## Computed surface energy and work function for a set of films with (010) faces that contain tin

Below we give the surface energy and work function for 6 films with (010) faces that contain tin, as calculated with r2SCAN in the unnamed code.

```json
[
  {"crystal": "Ni3Ag2Sn2(010)", "crystal structure": "Cm", "film": "10.0 Å", "surface energy (J/m²)": 1.1, "work function (eV)": 4.50},
  {"crystal": "Ni3Sn3Bi(010)", "crystal structure": "Cm", "film": "8.2 Å", "surface energy (J/m²)": 1.0, "work function (eV)": 4.50},
  {"crystal": "VSn2(010)", "crystal structure": "Fddd", "film": "4.7 Å", "surface energy (J/m²)": 1.0, "work function (eV)": 4.13},
  {"crystal": "Cu3AuSn4(010)", "crystal structure": "C2/m", "film": "10.7 Å", "surface energy (J/m²)": 0.8, "work function (eV)": 4.41},
  {"crystal": "AuSn4(010)", "crystal structure": "Ccce", "film": "11.8 Å", "surface energy (J/m²)": 0.4, "work function (eV)": 4.09},
  {"crystal": "InSn(010)", "crystal structure": "C2/m", "film": "11.8 Å", "surface energy (J/m²)": 0.3, "work function (eV)": 3.94}
]
```

The surface energy and the work function follow a common trend: where the surface energy is higher, the work function is usually larger too. One exception is VSn2(010): its surface energy is higher than that of Cu3AuSn4(010) (1.0 J/m² against 0.8 J/m²), yet its work function is smaller (4.13 eV against 4.41 eV).